# Calculated band gaps for crystals that contain chlorine

I ran optB86b-vdW calculations in VASP 6.6.1 for 18 crystals that contain chlorine. The table gives their band gaps. I took structures that had already been relaxed with PBE+D3(BJ). The mean atomic mass is not a result of the calculations. It follows from the formula.

```
crystal             band gap (eV)  mean atomic mass (u)
WPCl (P-6m2)                  0.0                  83.4
TiCl3 (R-3)                   0.0                  38.6
LiNbNCl (P-6m2)               0.0                  37.3
W4As3Te2Cl3 (Pm)              0.0                 110.1
Hf2PS2Cl (Pm)                 0.2                  81.3
CuCl (zinc blende)            0.6                  49.5
CuCl (wurtzite)               0.6                  49.5
Nb2Br5Cl3 (Cm)                0.8                  69.2
TaNbBr5Cl3 (P1)               0.8                  78.0
Ta2Br5Cl3 (Cm)                0.9                  86.8
CuCl (I4_1/amd)               1.5                  49.5
Nb2BiSbCl16 (C2)              1.5                  54.2
NbBiCl8 (P2)                  1.7                  58.5
CuCl (P4_2/ncm)               2.2                  49.5
SiPbCl6 (P312)                3.3                  56.0
ZnCd2Cl6 (C2/m)               3.5                  55.9
Mg2ZnCdCl8 (P-1)              4.1                  42.5
YCl3 (C2/m)                   4.5                  48.8
```

There is no clear link between band gap and mean atomic mass among these crystals.

These results do not tell us which of the crystals can be made. Some have never been made and exist only on paper.